Below are Fermi velocity, lattice parameter a, electron mean free path at 300 K and density for 16 crystals of space group Pmm2. Every value is a calculated result. The calculations used r2SCAN and were run in the unnamed plane-wave code.

```
crystal,mean Fermi velocity (×10⁵ m/s),a (Å),electron mean free path at 300 K (nm),density (g/cm³)
CuPtMo2,4.1,2.69,6.3,12.9
TiTaCN,2.8,2.79,1.6,9.8
TiNbN2,2.9,2.78,3.5,6.8
AgPtMo2,4.2,2.73,6.4,13.2
HfNbN2,3.3,2.88,3.4,10.9
NbMoN2,4.7,2.85,5.8,8.6
NiPdSi2,6.5,3.19,11.1,7.2
TaNbCN,3.8,2.86,4.2,11.2
Au3Pd,9.4,2.89,33.1,17.2
NiPtMo2,3.5,2.68,5.1,13.1
Ni2SiGe,6.1,3.11,13.6,7.4
NiIrSi2,5.6,2.91,8.2,10.2
CuAu3,11.5,2.93,18.4,16.7
AgAu3,11.9,2.90,26.3,16.6
InAu3,12.3,3.46,8.4,15.7
PtRhMo2,5.6,2.73,8.6,13.8
```

The electron mean free path at 300 K ranges from 1.6 nm for TiTaCN to 33.1 nm for Au3Pd. Sorting by electron mean free path at 300 K gives a rough picture of the Fermi velocity. Crystals with a longer electron mean free path at 300 K mostly also have a higher Fermi velocity.

The tendency does not hold for every pair. For Au3Pd, the electron mean free path at 300 K is longer than for InAu3 (33.1 nm and 8.4 nm), but the Fermi velocity is lower (9.4 ×10⁵ m/s and 12.3 ×10⁵ m/s). Consider the 4 crystals that contain gold. Their electron mean free path at 300 K averages 21.6 nm. The remaining crystals average 6.5 nm.